All values below come from SevenNet-l3i5 calculations in SevenNet 0.13.0 and give the longitudinal speed of sound, formation energy and Young's modulus of 12 crystals that contain yttrium.

| crystal | longitudinal speed of sound (km/s) | formation energy (eV/atom) | Young's modulus (GPa) |
|---|---|---|---|
| YSc2N3 (P2_1/m) | 8.4 | -1.8345 | 296 |
| YAlSi2O7 (C2) | 8.0 | -3.0135 | 181 |
| Y2TiAlO6 (P4/mmm) | 7.6 | -3.0519 | 203 |
| Y2ScInN4 (R-3m) | 7.1 | -1.2828 | 242 |
| YScGaInN4 (P2/m) | 6.7 | -0.7952 | 179 |
| YScAl4 (Pmma) | 6.2 | -0.5251 | 99 |
| Y3ScS4 (Pm-3m) | 5.5 | -1.9591 | 83 |
| YAlGa (Cmcm) | 4.5 | -0.5758 | 60 |
| Y4Ni3PtSb4 (P-43m) | 4.4 | -0.9952 | 93 |
| GdY2Fe9 (R3m) | 4.3 | -0.1199 | 81 |
| YTaPb2S6 (C2/m) | 3.9 | -1.0039 | 53 |
| YBi3Se2O4 (Amm2) | 3.6 | -1.4952 | 69 |

Of all entries, YSc2N3 has the highest longitudinal speed of sound, 8.4 km/s, and YBi3Se2O4 the lowest, 3.6 km/s. Crystals with a higher Young's modulus tend to have a higher longitudinal speed of sound as well. Not every pair follows the rule. The Young's modulus of Y2ScInN4 is higher than that of YAlSi2O7, 242 GPa against 181 GPa, yet its longitudinal speed of sound, 7.1 km/s, is lower than that of YAlSi2O7, 8.0 km/s. A further exception involves GdY2Fe9 and YAlGa. Of the two, GdY2Fe9 has the higher Young's modulus (81 GPa versus 60 GPa) and yet the lower longitudinal speed of sound (4.3 km/s versus 4.5 km/s). The 3 crystals that contain nitrogen have a mean longitudinal speed of sound of 7.4 km/s, the rest 5.3 km/s.